Table of band gaps for crystals that contain zinc

For 11 crystals that contain zinc, we report the band gaps as obtained from calculations with PBE, run in Quantum ESPRESSO 7.5. The column with the mean atomic mass is taken from the formula of each crystal rather than from the calculations.

| crystal | structure | band gap (eV) | mean atomic mass (u) |
|---|---|---|---|
| BaHfZn2 | P4/mmm | 0.0 | 112 |
| ZnRh2Ge3 | Fmm2 | 0.0 | 82 |
| ZnRu3N | Pm-3m | 0.0 | 77 |
| CaZnAl8Co2 | Cmmm | 0.0 | 37 |
| Mn2ZnTe4 | spinel | 0.0 | 98 |
| Mg6ZnSnSe8 | C2/m | 0.3 | 60 |
| Zn2Cd2HgS5 | R3m | 0.6 | 72 |
| MgZn3HgS5 | R3m | 0.9 | 58 |
| ZnAl2P2I2 | Fmm2 | 1.3 | 62 |
| Mg3ZnO4 | C2/m | 3.1 | 25 |
| Mg3ZnSi2O8 | R-3m | 3.6 | 23 |

Looking at the band gap and the mean atomic mass side by side, one tends to fall as the other rises: a larger band gap mostly comes with a lower mean atomic mass. Set against CaZnAl8Co2, Zn2Cd2HgS5 breaks the pattern: with 0.6 eV its band gap is larger than the 0.0 eV of CaZnAl8Co2, but with 72 u its mean atomic mass is higher than the 37 u of CaZnAl8Co2. Averaged over the 4 crystals that contain magnesium, the band gap is 2.0 eV. For the remaining crystals the mean is 0.3 eV.